# Density, formation energy and volume per atom of crystals that contain indium

Below are density, formation energy and volume per atom of 16 crystals that contain indium. They come from WC calculations run in SIESTA.

| crystal | density (g/cm³) | formation energy (eV/atom) | volume per atom (Å³) |
|---|---|---|---|
| ScAlGaInO6 (R3) | 5.468 | -2.559 | 10.7 |
| YAl2InN4 (P2/m) | 5.928 | -1.146 | 11.0 |
| Sc2AlInO6 (R3) | 4.881 | -2.990 | 11.1 |
| ScInN2 (P-1) | 6.451 | -1.154 | 12.1 |
| ScInN2 (P4/mmm) | 6.426 | -1.089 | 12.1 |
| Al2Ga3InAs5N (Cm) | 4.888 | -0.283 | 21.7 |
| In4CuAu (P4/mmm) | 8.904 | -0.065 | 22.4 |
| InAu2Sn (P-6m2) | 11.622 | -0.142 | 22.4 |
| AlGa4InAs5P (Cm) | 4.836 | -0.331 | 23.6 |
| AlInAs2 (R3m) | 4.681 | -0.326 | 25.9 |
| In3Pb (Cmmm) | 8.392 | 0.001 | 27.3 |
| Ga5InBi3As3 (P3m1) | 6.380 | -0.050 | 28.5 |
| GaInSbAs (Pmm2) | 5.468 | -0.145 | 28.9 |
| Ga3In2Sb4P (R3m) | 5.334 | -0.074 | 29.8 |
| GaIn5Sb4AsP (Cm) | 5.468 | -0.097 | 31.3 |
| In5Sb4As (R3m) | 5.569 | -0.093 | 33.9 |

Of all entries, In5Sb4As has the largest volume per atom (33.9 Å³). ScAlGaInO6 has the smallest (10.7 Å³). The formation energy and the volume per atom tend to rise together. One exception involves In4CuAu and GaInSbAs. Of the two, In4CuAu has the higher formation energy, -0.065 eV/atom to -0.145 eV/atom. Its volume per atom, at 22.4 Å³, is smaller than the 28.9 Å³ of GaInSbAs. The mean volume per atom is 11.5 Å³ among the 4 crystals that contain scandium. It is 25.6 Å³ among the others.